## Computed band gap, mean nearest-neighbour distance and density for crystals of space group I-4 that contain nitrogen

Here we have 7 crystals of space group I-4 that contain nitrogen. For each one, the band gap, mean nearest-neighbour distance and density were calculated with LDA in VASP 6.6.1.

```
crystal    band gap (eV)  mean nearest-neighbour distance (Å)  density (g/cm³)
Si5GeN8            3.635                                1.742             3.96
Mg2SiSnN4          2.276                                1.873             4.37
Hf5SiN8            1.749                                1.919             9.93
GeSn5N8            0.473                                1.965             6.70
Hf5GeN8            1.608                                1.966            10.36
MgGePb2N4          0.000                                2.011             7.93
Ga4Sb2PN           0.345                                2.184             5.79
```

The mean nearest-neighbour distance and the band gap tend to go opposite ways. A larger mean nearest-neighbour distance usually comes with a smaller band gap. There can be exceptions. Hf5GeN8 and GeSn5N8 break the pattern. The mean nearest-neighbour distance of Hf5GeN8 is larger: 1.966 Å against 1.965 Å. But its band gap is larger: 1.608 eV against 0.473 eV. Ga4Sb2PN has the largest mean nearest-neighbour distance here, 2.184 Å. Si5GeN8 has the smallest, 1.742 Å.